# Bulk modulus, shear modulus and Fermi velocity of crystals that contain indium

The table below gives the bulk modulus, shear modulus and Fermi velocity of 6 crystals that contain indium, calculated with WC in SIESTA 5.4.2.

\begin{tabular}{lrrrr}
\hline
crystal & structure & bulk modulus (GPa) & shear modulus (GPa) & mean Fermi velocity (×10⁵ m/s) \\
\hline
Al2In & CdI2 type & 58.0 & 6.8 & 13.179 \\
Al3In & Cmmm & 61.2 & 15.5 & 11.624 \\
In3Pb & Cmmm & 41.9 & 3.9 & 11.170 \\
InBi & P4/nmm & 39.8 & 16.7 & 6.670 \\
InPt3 & Cu3Au type & 218.0 & 70.8 & 3.917 \\
TiIn & P4/mmm & 107.5 & 59.1 & 3.581 \\
\hline
\end{tabular}

On balance, a higher shear modulus goes with a lower Fermi velocity in this set. An exception is Al2In compared with In3Pb: although the shear modulus of Al2In is higher (6.8 GPa against 3.9 GPa), its Fermi velocity is higher (13.179 ×10⁵ m/s against 11.170 ×10⁵ m/s). The highest Fermi velocity in the table belongs to Al2In (13.179 ×10⁵ m/s). The lowest Fermi velocity belongs to TiIn (3.581 ×10⁵ m/s).